Net spin moment per atom and density of states near the Fermi level of crystals of space group Fm-3m: calculated values

For 12 crystals of space group Fm-3m, the net spin moment per atom and density of states near the Fermi level given here were obtained from calculations with WC, performed in SIESTA 5.4.2. Prior to these calculations, the structures were relaxed with PBEsol. The mean atomic mass requires no calculation of the crystal, since it is fixed by the chemical formula.

| crystal | mean atomic mass (u) | net moment per atom (μB) | DOS within 0.2 eV of the Fermi level (states/eV per atom) |
|---|---|---|---|
| Rb2OsBr6 | 93.4 | 0.2 | 0.55 |
| CoNi6Pt | 75.8 | 0.7 | 1.51 |
| Ba2CuWO6 | 61.8 | 0.0 | 0.39 |
| K2MoCl6 | 43.0 | 0.2 | 0.54 |
| Sr2CuWO6 | 51.9 | 0.0 | 0.37 |
| Ca2CuWO6 | 42.4 | 0.0 | 0.36 |
| AlFe3 | 48.6 | 1.5 | 0.84 |
| La2AlRuO6 | 50.2 | 0.1 | 0.39 |
| TaRuSn2O6 | 61.5 | 0.0 | 0.41 |
| CuWPb2O6 | 75.8 | 0.0 | 0.39 |
| Fe3Si | 48.9 | 1.2 | 0.72 |
| MnNi6Pt | 75.3 | 0.9 | 1.15 |

- Among the crystals in the table, CoNi6Pt has the highest density of states near the Fermi level, at 1.51 states/eV per atom, and Ca2CuWO6 has the lowest density of states near the Fermi level, at 0.36 states/eV per atom.
- The net spin moment per atom and the density of states near the Fermi level vary largely in the same direction: a larger net spin moment per atom usually coincides with a higher density of states near the Fermi level.
- A counterexample is provided by AlFe3 and CoNi6Pt. With a net spin moment per atom of 1.5 μB, AlFe3 exceeds the 0.7 μB of CoNi6Pt in this respect, yet its density of states near the Fermi level is lower: 0.84 states/eV per atom, as opposed to 1.51 states/eV per atom for CoNi6Pt.
- In the series Ca2CuWO6 0.36 states/eV per atom, Sr2CuWO6 0.37 states/eV per atom, Ba2CuWO6 0.39 states/eV per atom, a single element is replaced by the next one down its group of the periodic table, and the density of states near the Fermi level rises at each step.
- On average, the density of states near the Fermi level is 0.39 states/eV per atom for the 6 crystals that contain oxygen and 0.89 states/eV per atom for the others.